Calculations with LDA in SIESTA 5.4.2 gave the degree of spin polarisation near the Fermi level and density of states near the Fermi level of 13 crystals that contain nickel, which are listed here. All structures were relaxed with PBEsol before these calculations.

| crystal | degree of spin polarisation (%) | DOS within 0.2 eV of the Fermi level (states/eV per atom) |
|---|---|---|
| CoNiPd2O4 (P2/m) | 22.78 | 0.62 |
| FeNi3 (Cu3Au type) | 58.40 | 0.77 |
| CoNiB (Fmmm) | 2.19 | 0.82 |
| MnFe3NiPt3 (P2/m) | 22.67 | 0.83 |
| Fe3CoNi3 (Cm) | 46.56 | 1.09 |
| Fe2Ni2Ir (R-3m) | 15.50 | 1.16 |
| ZnCo3Ni3Pd (P4mm) | 71.42 | 1.21 |
| MnCoNi6 (P4/mmm) | 54.80 | 1.27 |
| MnFe2Co3Ni2 (Pmmm) | 2.63 | 1.33 |
| Co2NiIr (P3m1) | 6.21 | 1.40 |
| MnFeNiPt (Cmmm) | 10.49 | 1.51 |
| MnNi2Pt3Ru2 (Cmmm) | 0.09 | 1.53 |
| Ni3Pd (Pmmn) | 82.28 | 1.94 |

The highest degree of spin polarisation near the Fermi level in the table belongs to Ni3Pd, at 82.28 %. The lowest degree of spin polarisation near the Fermi level belongs to MnNi2Pt3Ru2, at 0.09 %. The density of states near the Fermi level and the degree of spin polarisation near the Fermi level show no clear relation in this table. Averaged over the 3 crystals that contain palladium, the degree of spin polarisation near the Fermi level is 58.83 %, against 21.95 % for the rest.